For 6 films with (100) faces that contain nitrogen I calculated the ionisation energy and minimum direct gap with r2SCAN, using VASP, and collected the results below. Before these calculations, the structures had been relaxed with PBE.

```
crystal,crystal structure,film,ionisation energy (eV),minimum direct gap (eV)
YSc5N6(100),C2/m,20.6 Å,3.971,0.24
Sc2Al3GaN6(100),C2/m,13.6 Å,3.865,1.12
Ga3As2N(100),Imm2,5.7 Å,5.395,1.25
Al4N3F3(100),C2,16.4 Å,4.896,2.13
MgSiN2(100),Pna2_1,13.3 Å,4.973,2.72
Si2CN4(100),Aea2,13.8 Å,6.840,4.25
```

Minimum direct gap and ionisation energy tend to move together here. The crystals with a larger minimum direct gap mostly show a higher ionisation energy. Compare Sc2Al3GaN6(100) and YSc5N6(100): Sc2Al3GaN6(100) has a minimum direct gap of 1.12 eV and YSc5N6(100) one of 0.24 eV, so Sc2Al3GaN6(100) has the larger minimum direct gap. Its ionisation energy is lower, though: 3.865 eV for Sc2Al3GaN6(100), 3.971 eV for YSc5N6(100). Si2CN4(100) has the highest ionisation energy in the table at 6.840 eV, and Sc2Al3GaN6(100) the lowest at 3.865 eV.